# Results for crystals of space group Pnnm that contain carbon: lattice parameter b and lattice parameter c

With PET-MAD-S 1.6 in UPET 0.3.1, the lattice parameter b and lattice parameter c were calculated for 7 crystals of space group Pnnm that contain carbon, and the table collects the results.

| crystal | b (Å) | c (Å) |
|---|---|---|
| Mg2C3 | 6.4141 | 3.721 |
| SnC | 6.2400 | 3.502 |
| Zr2CN | 5.5648 | 3.222 |
| Hf2CN | 5.4916 | 3.179 |
| Ti2CN | 5.1597 | 2.982 |
| Co2C | 4.3179 | 2.847 |
| CN | 5.2748 | 2.372 |

Of the crystals listed, Mg2C3 has the largest lattice parameter b, at 6.4141 Å, and Co2C the smallest lattice parameter b, at 4.3179 Å. Crystals with a larger lattice parameter c tend to have a larger lattice parameter b as well. An exception is Ti2CN: its lattice parameter c is larger than that of CN (2.982 Å against 2.372 Å), yet its lattice parameter b is smaller (5.1597 Å against 5.2748 Å). Moving one element down its group, as in Ti2CN 5.1597 Å, Zr2CN 5.5648 Å, Hf2CN 5.4916 Å, gives no steady trend in the lattice parameter b.